### Calculation of mean nearest-neighbour distance and formation energy for crystals of space group Pm

For 19 crystals of space group Pm, the mean nearest-neighbour distance and formation energy were calculated with UPET at the PET-MAD-S 1.6+D3(BJ) level. The results are given in the table.

```json
[
  {"crystal": "Sb4Te2SeS3", "mean nearest-neighbour distance (Å)": 2.675, "formation energy (eV/atom)": -0.2001},
  {"crystal": "Bi2Sb2Te2SeS3", "mean nearest-neighbour distance (Å)": 2.789, "formation energy (eV/atom)": -0.2836},
  {"crystal": "Sb8Se5S7", "mean nearest-neighbour distance (Å)": 2.553, "formation energy (eV/atom)": -0.3429},
  {"crystal": "In4AsP3", "mean nearest-neighbour distance (Å)": 2.553, "formation energy (eV/atom)": -0.3531},
  {"crystal": "GeSnSe2S2", "mean nearest-neighbour distance (Å)": 2.520, "formation energy (eV/atom)": -0.3583},
  {"crystal": "W2Mo2Te5S3", "mean nearest-neighbour distance (Å)": 2.532, "formation energy (eV/atom)": -0.4686},
  {"crystal": "Sn2Se3S", "mean nearest-neighbour distance (Å)": 2.650, "formation energy (eV/atom)": -0.4703},
  {"crystal": "Ga4Tl4Se7S", "mean nearest-neighbour distance (Å)": 2.510, "formation energy (eV/atom)": -0.4779},
  {"crystal": "Si3GeSn2N8", "mean nearest-neighbour distance (Å)": 1.797, "formation energy (eV/atom)": -0.5320},
  {"crystal": "Cd3HgSe4", "mean nearest-neighbour distance (Å)": 2.644, "formation energy (eV/atom)": -0.6159},
  {"crystal": "ZnPb3SeS3", "mean nearest-neighbour distance (Å)": 2.547, "formation energy (eV/atom)": -0.6237},
  {"crystal": "Cd3HgSeS3", "mean nearest-neighbour distance (Å)": 2.547, "formation energy (eV/atom)": -0.6770},
  {"crystal": "Mo4Te3S5", "mean nearest-neighbour distance (Å)": 2.483, "formation energy (eV/atom)": -0.7235},
  {"crystal": "In4SeS3", "mean nearest-neighbour distance (Å)": 2.539, "formation energy (eV/atom)": -0.7336},
  {"crystal": "HfPtSe2S2", "mean nearest-neighbour distance (Å)": 2.478, "formation energy (eV/atom)": -1.0151},
  {"crystal": "ZrPtSe2S2", "mean nearest-neighbour distance (Å)": 2.479, "formation energy (eV/atom)": -1.0171},
  {"crystal": "Mg2Cd2TeSeS2", "mean nearest-neighbour distance (Å)": 2.527, "formation energy (eV/atom)": -1.0886},
  {"crystal": "Mg7CdTe2Se2S4", "mean nearest-neighbour distance (Å)": 2.505, "formation energy (eV/atom)": -1.3614},
  {"crystal": "Mg4Se3S", "mean nearest-neighbour distance (Å)": 2.503, "formation energy (eV/atom)": -1.5317}
]
```

Where the mean nearest-neighbour distance is larger, the formation energy is mostly higher too. Mg2Cd2TeSeS2 goes against this: its mean nearest-neighbour distance is larger than that of Si3GeSn2N8 (2.527 Å against 1.797 Å), yet its formation energy is lower (-1.0886 eV/atom against -0.5320 eV/atom).

It should be kept in mind that the synthesis of all these crystals is not demonstrated by such calculations, and some are known only on paper.